## Table of longitudinal speed of sound, elastic constant C44 and mean nearest-neighbour distance for crystals of space group P4/nmm that contain antimony

This data set holds 12 crystals of space group P4/nmm that contain antimony with their longitudinal speed of sound, elastic constant C44 and mean nearest-neighbour distance, all calculated with PET-OMAD-S using UPET.

\begin{tabular}{lrrr}
\hline
crystal & longitudinal speed of sound (km/s) & C44 (GPa) & mean nearest-neighbour distance (Å) \\
\hline
LiBeSb & 4.050 & 23.0 & 2.620 \\
CaZnSbF & 3.917 & 21.1 & 2.536 \\
YAgSb2 & 3.877 & 38.9 & 2.968 \\
NaMgSb & 3.697 & 12.3 & 2.976 \\
LaAgSb2 & 3.620 & 25.4 & 3.025 \\
KMgSb & 3.580 & 11.3 & 3.134 \\
LaAuSb2 & 3.377 & 27.6 & 3.034 \\
KZnSb & 3.091 & 12.3 & 2.990 \\
NaCdSb & 2.927 & 10.7 & 3.019 \\
KCdSb & 2.858 & 10.3 & 3.140 \\
RbCdSb & 2.579 & 9.1 & 3.177 \\
CsCdSb & 2.404 & 10.0 & 3.211 \\
\hline
\end{tabular}

Of all entries, CsCdSb had the largest mean nearest-neighbour distance, at 3.211 Å, and CaZnSbF the smallest, at 2.536 Å. Where the mean nearest-neighbour distance was larger, the longitudinal speed of sound was mostly lower. An example that did not follow was KMgSb against NaCdSb. The mean nearest-neighbour distance was 3.134 Å for KMgSb and 3.019 Å for NaCdSb, yet the longitudinal speed of sound of KMgSb (3.580 km/s) was higher than that of NaCdSb (2.927 km/s). YAgSb2 and KZnSb had nearly the same mean nearest-neighbour distance (2.968 Å and 2.990 Å) but clearly different longitudinal speeds of sound (3.877 km/s and 3.091 km/s).